Calculated change in volume per atom and distance to the site's neighbours for point defects in crystals that contain gallium

For this table I ran tblite 0.8.0 with GFN1-xTB on 6 point defects in crystals that contain gallium and took their change in volume per atom and distance to the site's neighbours from the output.

```
crystal,crystal structure,defect,change in volume (%),mean distance to neighbours (Å)
Al2GaAs2P,Pm,"Se-doped, cell of 24 atoms",3.54,2.52
Al4GaAsP4,Cm,"S-doped, cell of 30 atoms",1.67,2.42
AlGa2As3,Imm2,"Ge-doped, cell of 30 atoms",0.95,2.60
Al2Ga3As5,R3m,"Zn-doped, cell of 30 atoms",0.04,2.54
GaInAsP,P3m1,25% Hg,-0.05,2.58
GaAl3As4,Cm,"Mg-doped, cell of 32 atoms",-0.07,2.51
```

I get the largest distance to the site's neighbours for Ge-doped AlGa2As3 (2.60 Å) and the smallest distance to the site's neighbours for S-doped Al4GaAsP4 (2.42 Å). As far as I can tell, knowing the distance to the site's neighbours of a crystal in this set tells you little about its change in volume per atom.